Calculated shear modulus and formation energy for crystals that contain hafnium

Calculations with PET-OMAD-S in UPET 0.3.1 give the shear modulus and formation energy shown here. The set holds 6 crystals that contain hafnium.

| crystal | shear modulus (GPa) | formation energy (eV/atom) |
|---|---|---|
| SrHfSb2Te2 (P4mm) | 25 | -0.7838 |
| SrHf2W2S6 (P4/mmm) | 43 | -1.0489 |
| HfSi3GeSnN8 (Pm) | 48 | -0.8090 |
| Zr2Hf2Si4Se3S (I4mm) | 76 | -1.1718 |
| Y4HfN5 (I4/m) | 140 | -1.9234 |
| Hf2NbC2N (P3m1) | 166 | -1.1906 |

Crystals with a higher formation energy mostly have a lower shear modulus. The trend is not strict. One exception is HfSi3GeSnN8 compared with SrHf2W2S6. The formation energy of HfSi3GeSnN8 is higher (-0.8090 eV/atom against -1.0489 eV/atom). Its shear modulus, 48 GPa, is still higher than the 43 GPa of SrHf2W2S6.

SrHfSb2Te2 has the highest formation energy in the table, at -0.7838 eV/atom. Y4HfN5 has the lowest formation energy, at -1.9234 eV/atom. By formation energy, Zr2Hf2Si4Se3S and Hf2NbC2N are almost equal (-1.1718 eV/atom and -1.1906 eV/atom). By shear modulus, they are not: 76 GPa against 166 GPa.